### Films that contain nitrogen: work function and mean nearest-neighbour distance

For 11 films that contain nitrogen, the table gives the work function and mean nearest-neighbour distance as calculated with r2SCAN using VASP 6.6.1.

```
crystal         crystal structure    film  work function (eV)  mean nearest-neighbour distance (Å)
ZrV2N3(10-10)               P-3m1   7.8 Å                4.39                               1.9778
Ti3MoN2(010)                 Imm2   8.3 Å                3.58                               2.0212
NbAlN2(11-20)                R-3m   4.3 Å                3.78                               2.0261
TiTaCN(11-20)                 R3m   7.7 Å                3.53                               2.0754
TaN(10-10)                  P-62m  16.5 Å                4.58                               2.0836
ZrHf2TiN4(010)               C2/m   7.9 Å                3.37                               2.1059
HfMoN2(11-20)               P-6m2   7.3 Å                4.14                               2.1135
ZrTi2N3(001)                 Immm   4.6 Å                3.41                               2.1243
Zr2Hf3N5(010)                Immm   4.5 Å                2.72                               2.2124
Ca2N(11-20)                  R-3m   8.9 Å                2.26                               2.2868
SrCaN(110)                   P2/m   9.5 Å                2.25                               2.4123
```

The work function ranges from 2.25 eV for SrCaN(110) to 4.58 eV for TaN(10-10). The work function mostly falls as the mean nearest-neighbour distance rises across the table. TaN(10-10) runs against this: its mean nearest-neighbour distance is larger than that of Ti3MoN2(010) (2.0836 Å against 2.0212 Å), yet its work function is larger (4.58 eV against 3.58 eV). With almost equal mean nearest-neighbour distance, 2.0754 Å for TiTaCN(11-20) and 2.0836 Å for TaN(10-10), the two differ clearly in work function: 3.53 eV against 4.58 eV.